### Minimum direct gap and mean nearest-neighbour distance of crystals of space group Pm

All minimum direct gap and mean nearest-neighbour distance values in the following table come from PBE+D3(BJ) calculations in GPAW. The table covers 10 crystals of space group Pm.

```
crystal      minimum direct gap (eV)  mean nearest-neighbour distance (Å)
WMoS4                          1.585                                 2.40
Ti2AsPCl2                      0.686                                 2.45
ZrPtSe2S2                      0.630                                 2.49
WMoSe4                         1.245                                 2.54
Ga2In2TeSe3                    0.291                                 2.55
W3MoTe3Se5                     0.770                                 2.59
As4Se3SI4                      1.171                                 2.60
WTeSe                          0.838                                 2.63
Sb4Se3SI4                      1.391                                 2.79
Bi4Se3SI4                      1.535                                 2.89
```

Minimum direct gap does not follow mean nearest-neighbour distance here in any way I can make out. I find WMoSe4 and Ga2In2TeSe3 nearly matched in mean nearest-neighbour distance (2.54 Å, 2.55 Å), while their minimum direct gap values (1.245 eV, 0.291 eV) are clearly different.